Results for crystals of space group C2/c: band gaps

For 6 crystals of space group C2/c, the table shows the band gaps. These were obtained from WC calculations in SIESTA. The geometry of each crystal was relaxed beforehand, using r2SCAN. The column with the mean atomic mass is not a computed result. It is derived from the formula.

| crystal | band gap (eV) | mean atomic mass (u) |
|---|---|---|
| Cu6Sn5 | 0.000 | 89 |
| Sc3Ga2InN6 | 1.520 | 39 |
| Hf2N2O | 1.987 | 80 |
| Li2TiO3 | 2.448 | 18 |
| Al4CdO7 | 3.093 | 28 |
| SiO2 | 5.874 | 20 |

The band gap ranges from 0.000 eV for Cu6Sn5 to 5.874 eV for SiO2. Most crystals with a larger band gap have a lower mean atomic mass. The rule is not strict. The tendency fails for Hf2N2O and Sc3Ga2InN6. Of the two, Hf2N2O has the larger band gap, with 1.987 eV against 1.520 eV. But the mean atomic mass of Hf2N2O is higher: 80 u against 39 u. The band gaps here come from WC. Such values are usually smaller than measured ones.